For 10 crystals of space group I-42d that contain oxygen, the density, volume per atom and lattice parameter c were calculated with PET-OMat-S, using UPET 0.3.1, and are given in the following table.

| crystal | density (g/cm³) | volume per atom (Å³) | c (Å) |
|---|---|---|---|
| KCoO2 | 3.5 | 15.64 | 7.47 |
| KMnO2 | 3.3 | 15.92 | 7.08 |
| Cd2SiO4 | 5.2 | 14.36 | 6.87 |
| GaAgO2 | 6.2 | 14.11 | 8.46 |
| SiO2 | 2.1 | 15.58 | 7.35 |
| Mg2SiO4 | 2.9 | 11.62 | 6.58 |
| MgZnO2 | 4.1 | 12.31 | 9.29 |
| Zn2SiO4 | 4.5 | 11.81 | 6.54 |
| KNiO2 | 3.5 | 15.30 | 7.41 |
| Al2CO | 3.0 | 11.44 | 9.24 |

For the crystals in the table, the density does not follow the lattice parameter c in any evident way. Of all crystals listed, MgZnO2 has the largest lattice parameter c (9.29 Å) and Zn2SiO4 the smallest (6.54 Å). The 4 crystals that contain silicon have a mean lattice parameter c of 6.83 Å. For the remaining crystals the mean is 8.16 Å.